Calculated maximum zone-centre phonon frequency without LO shift and mean nearest-neighbour distance of crystals of space group Pnma

The following table holds calculated values of the maximum zone-centre phonon frequency without LO shift and mean nearest-neighbour distance for 10 crystals of space group Pnma. The calculations were done with PET-MAD-S 1.6 in UPET.

```
crystal  max. phonon at Γ, no LO shift (cm⁻¹)  mean nearest-neighbour distance (Å)
RbTlTe                                    117                                 3.35
ThPd                                      135                                 2.98
KSn3P3                                    335                                 2.66
SnS                                       278                                 2.64
TiSi                                      448                                 2.47
TiPtSi                                    428                                 2.47
PtSi                                      382                                 2.43
WSbO5                                     913                                 1.91
CsAlH4                                   1804                                 1.87
WAsO5                                     944                                 1.73
```

A tendency can be seen for the maximum zone-centre phonon frequency without LO shift to be lower where the mean nearest-neighbour distance is larger. Against this tendency, TiSi has a larger mean nearest-neighbour distance than PtSi (2.47 Å against 2.43 Å) and still a higher maximum zone-centre phonon frequency without LO shift (448 cm⁻¹ against 382 cm⁻¹). The maximum zone-centre phonon frequency without LO shift is highest for CsAlH4 (1804 cm⁻¹) and lowest for RbTlTe (117 cm⁻¹).